Bulk modulus, formation energy and lattice parameter a of crystals with the rock-salt structure that contain phosphorus

Below are bulk modulus, formation energy and lattice parameter a of 6 crystals with the rock-salt structure that contain phosphorus. None of the values is measured. They were computed in GPAW 26.7.0 with PBE.

| crystal | bulk modulus (GPa) | formation energy (eV/atom) | a (Å) |
|---|---|---|---|
| LaP | 72.6 | -1.600 | 6.0538 |
| YP | 86.3 | -1.685 | 5.6656 |
| InP | 75.1 | -0.011 | 5.5278 |
| AlP | 102.4 | -0.350 | 5.0757 |
| NbP | 172.3 | -0.650 | 5.0697 |
| TiP | 137.0 | -1.118 | 4.9931 |

The trend is negative. A higher bulk modulus usually comes with a smaller lattice parameter a. Not every pair fits. For YP, the bulk modulus is 86.3 GPa, higher than the 75.1 GPa of InP. Its lattice parameter a of 5.6656 Å is larger than the 5.5278 Å of InP. At the top of the bulk modulus range is NbP, with 172.3 GPa. At the bottom is LaP, with 72.6 GPa.